Computed maximum atomic spin moment and density of states near the Fermi level for a set of crystals that contain cobalt

Listed below are 13 crystals that contain cobalt with their maximum atomic spin moment and density of states near the Fermi level. All values were computed with r2SCAN using VASP. Crystal structures were relaxed beforehand with PBEsol.

```
crystal             max. spin moment of an atom (μB)  DOS within 0.2 eV of the Fermi level (states/eV per atom)
AlCoCu (Imma)                                   1.32                                                        0.4
YCo5 (P6/mmm)                                   1.75                                                        1.2
Co2Cu (CdI2 type)                               1.80                                                        0.5
ZnCoPb2S4 (P4/mmm)                              1.84                                                        0.4
Co6RhRu (Pmm2)                                  1.90                                                        0.9
Co6NiPt (P-6m2)                                 1.90                                                        0.5
Co3Pd (Imm2)                                    1.92                                                        0.8
CoRu2 (Fmmm)                                    2.03                                                        1.1
Co2PtRh (R-3m)                                  2.08                                                        1.0
CoCuPdPt (Pmmm)                                 2.25                                                        0.6
Mn3CoB4 (Pm)                                    2.27                                                        0.3
Fe3Co2 (I4/mmm)                                 2.95                                                        0.4
FeCo3Ni3Pt (P4mm)                               2.99                                                        0.8
```

The maximum atomic spin moment is largest for FeCo3Ni3Pt and smallest for AlCoCu, at 2.99 μB and 1.32 μB respectively. No clear relation between maximum atomic spin moment and density of states near the Fermi level appears in this table. Fe3Co2 (maximum atomic spin moment 2.95 μB) and FeCo3Ni3Pt (maximum atomic spin moment 2.99 μB) are nearly equal in maximum atomic spin moment but not in density of states near the Fermi level, which is 0.4 states/eV per atom for Fe3Co2 and 0.8 states/eV per atom for FeCo3Ni3Pt.